Below are 16 crystals that contain titanium with their elastic constant C11, shear modulus and elastic constant C13, as calculated using UPET with PET-OMat-S.

\begin{tabular}{lrrr}
\hline
crystal & C11 (GPa) & shear modulus (GPa) & C13 (GPa) \\
\hline
TiTaNbC3 (P3m1) & 510.86 & 176.0 & 177.53 \\
Ti7CN6 (R-3m) & 480.16 & 161.1 & 172.01 \\
TiCo6W (P4/mmm) & 411.13 & 123.5 & 158.91 \\
Sr2TiMnO6 (P4/mmm) & 269.42 & 102.5 & 81.03 \\
Ti2MnIr (P4/mmm) & 358.12 & 98.0 & 126.21 \\
Ba2TiTaO6 (P4/mmm) & 309.85 & 96.6 & 89.76 \\
Ti2Ta2NiRu5 (P4mm) & 321.25 & 92.3 & 147.83 \\
HfTiSnN3 (I4mm) & 376.43 & 91.8 & 83.43 \\
Ti2Si3C5 (R3m) & 335.86 & 86.0 & 104.49 \\
TiCrSiC3 (P3m1) & 302.88 & 62.2 & 99.35 \\
TiAlPt2 (P4/mmm) & 214.86 & 62.0 & 168.30 \\
TiNiRuSi2 (I-4m2) & 220.43 & 60.0 & 137.10 \\
ZrHfTi2Re8 (P3m1) & 349.39 & 58.2 & 196.66 \\
Ti2TaRu4Mo (P4/mmm) & 314.39 & 53.4 & 204.59 \\
Ti2Nb3Ge3 (P6\_3/mcm) & 236.92 & 37.2 & 59.15 \\
TiCrSiC (R3m) & 239.45 & 31.2 & 121.72 \\
\hline
\end{tabular}

As a general tendency, a higher elastic constant C11 goes with a higher shear modulus in this table. Against the tendency, ZrHfTi2Re8 shows a higher elastic constant C11 than Sr2TiMnO6 (349.39 GPa vs. 269.42 GPa), while its shear modulus is lower (58.2 GPa vs. 102.5 GPa).